### Calculated density, maximum atomic spin moment and formation energy for crystals of space group I4/mmm

This table gives computed density, maximum atomic spin moment and formation energy for 14 crystals of space group I4/mmm. The calculations used PBEsol as implemented in VASP.

```
crystal	density (g/cm³)	max. spin moment of an atom (μB)	formation energy (eV/atom)
K2CuF4	3.44	0.385	-2.281
Sr2Cu3Br2O4	4.94	0.456	-1.520
Ba4TaNbRu2O12	7.72	0.734	-2.557
CrNi3	9.00	1.235	-0.021
CoNi3	9.41	1.689	0.002
Co4Pd	10.05	1.708	0.059
Mn3Al	6.68	2.458	-0.111
Nb2CrN3	7.79	2.478	-0.986
Fe2CoPd	9.57	2.675	0.052
Fe3Pd2	9.82	2.793	-0.018
BaCrSb2	6.25	3.093	-0.392
BaMn2Sn2	6.60	3.507	-0.155
Mn3Zn2O5	6.09	4.259	-1.268
EuCo2P2	7.88	6.392	-1.035
```

A higher density usually goes with a higher formation energy in this set. Ba4TaNbRu2O12 and BaCrSb2 run against this trend. Ba4TaNbRu2O12 has the higher density (7.72 g/cm³ against 6.25 g/cm³). Yet its formation energy is lower (-2.557 eV/atom against -0.392 eV/atom).